The table lists 8 crystals that contain magnesium together with their Debye temperature and Poisson's ratio, as calculated with PET-OMAD-S+D3(BJ) in UPET 0.3.1.

```
crystal     structure  elastic Debye temperature (K)  Poisson's ratio
Mg3Te2Se         P3m1                         171.19             0.39
Mg5Te2Se2S       Imm2                         199.86             0.39
MgZnCd2Se4       Amm2                         202.45             0.37
Mg2ZnCdSe4       P3m1                         204.89             0.38
MgZn5Te6         Pmm2                         210.90             0.32
MgZnHgS3         P3m1                         236.82             0.37
MgZn5Se6         Pmm2                         259.96             0.33
MgZn5S6          Pmm2                         339.46             0.33
```

The mean Poisson's ratio is 0.37 among the 5 crystals that contain selenium and 0.34 among those that don't. Where the Poisson's ratio is higher, the Debye temperature is usually lower. The trend does not hold for MgZn5Se6 compared with MgZn5Te6. With 0.33 against 0.32, MgZn5Se6 has the higher Poisson's ratio, but its Debye temperature of 259.96 K is higher than that of MgZn5Te6, which is 210.90 K.